# Crystals that contain lithium: minimum direct gap and effective electron mass

For 9 crystals that contain lithium, minimum direct gap and effective electron mass were computed at the mBJ level using VASP and are summarized in the table. The calculations used structures relaxed at the LDA level. Unlike the other columns, the mean atomic mass follows from the chemical formula rather than from calculation.

```
crystal     structure  minimum direct gap (eV)  electron mass (mₑ)  mean atomic mass (u)
LiAlO2           R-3m                     8.80               0.576                  16.5
Li2TaSbO6          R3                     4.87               0.707                  41.3
LiAlS2           R-3m                     4.08               0.541                  24.5
Li2TeO3            Cc                     3.93               1.401                  31.6
Li2HfMoO6         R-3                     3.21               0.925                  38.4
LiAlSe2          R-3m                     2.81               0.442                  48.0
Na3LiS4         P-3m1                     2.58               0.679                  25.5
LiTaNbAgO6         R3                     2.12               1.526                  48.5
LiAlTe2          R-3m                     1.14               0.334                  72.3
```

The data give no consistent trend linking effective electron mass to minimum direct gap. It is not established by these calculations that all listed crystals can be synthesised, and some of them exist only as models.